Calculations with PET-OMAD-S, carried out in UPET, give the Debye temperature, Poisson's ratio, elastic constant C13 and density of the 9 crystals of space group P3m1 listed below.

| crystal | elastic Debye temperature (K) | Poisson's ratio | C13 (GPa) | density (g/cm³) |
|---|---|---|---|---|
| Hf2TiCN2 | 574.01 | 0.2190 | 150.6 | 11.20 |
| GeSn2Pb4C | 109.00 | 0.4035 | 30.4 | 7.61 |
| Ga5InSbAs5 | 274.17 | 0.2701 | 29.4 | 5.40 |
| Ga3In2AuAs6 | 204.67 | 0.3580 | 43.8 | 6.08 |
| Mg2TeS | 209.65 | 0.3794 | 31.4 | 3.14 |
| Al2Ga3InP6 | 391.85 | 0.2805 | 39.6 | 3.70 |
| TiNb2Mo3N6 | 735.00 | 0.2509 | 208.3 | 8.37 |
| Al2GaIn3As6 | 271.54 | 0.2903 | 33.2 | 4.98 |
| ZnCdSeS | 238.98 | 0.3389 | 41.1 | 5.11 |

Among these crystals, the highest Poisson's ratio belongs to GeSn2Pb4C (0.4035) and the lowest Poisson's ratio to Hf2TiCN2 (0.2190). On the whole, a higher Debye temperature goes with a lower Poisson's ratio in this table. Compared with Ga3In2AuAs6, Mg2TeS has the higher Debye temperature (209.65 K against 204.67 K). Even so, its Poisson's ratio is higher: 0.3794 against 0.3580.